The table holds formation energy, longitudinal speed of sound, mean nearest-neighbour distance and shear modulus for 10 crystals that contain antimony. The values come from MACE-MPA-0 calculations run in MACE 0.3.16.

| crystal | formation energy (eV/atom) | longitudinal speed of sound (km/s) | mean nearest-neighbour distance (Å) | shear modulus (GPa) |
|---|---|---|---|---|
| BaSrCa2Sb2O (Imm2) | -1.6224 | 3.888 | 2.8268 | 23 |
| SnSbClO2 (Cmcm) | -1.3885 | 3.703 | 2.4099 | 18 |
| Cr2AlSbSe6 (R3) | -0.5093 | 3.893 | 2.5810 | 24 |
| SrCaCd4Sb4 (C2/m) | -0.4921 | 3.122 | 2.9881 | 13 |
| Al2SbP (P-4m2) | -0.3260 | 5.832 | 2.4755 | 34 |
| AlGa3Sb3As (Cm) | -0.2008 | 4.159 | 2.5877 | 26 |
| In4SbP3 (I-42m) | -0.1821 | 4.329 | 2.6190 | 24 |
| Al4Sb3As3P4 (R3m) | -0.1778 | 4.154 | 2.4813 | 16 |
| Al2GaIn3Sb6 (P31m) | -0.1324 | 3.791 | 2.7272 | 21 |
| GaIn3Sb3P (Pm) | -0.1271 | 3.696 | 2.6503 | 19 |

- Longitudinal speed of sound ranges from 3.122 km/s for SrCaCd4Sb4 to 5.832 km/s for Al2SbP.
- Where the longitudinal speed of sound is higher, the shear modulus is mostly higher too.
- The tendency fails for Al4Sb3As3P4 and Al2GaIn3Sb6. Although Al4Sb3As3P4 has the higher longitudinal speed of sound (4.154 km/s against 3.791 km/s), its shear modulus is lower (16 GPa against 21 GPa).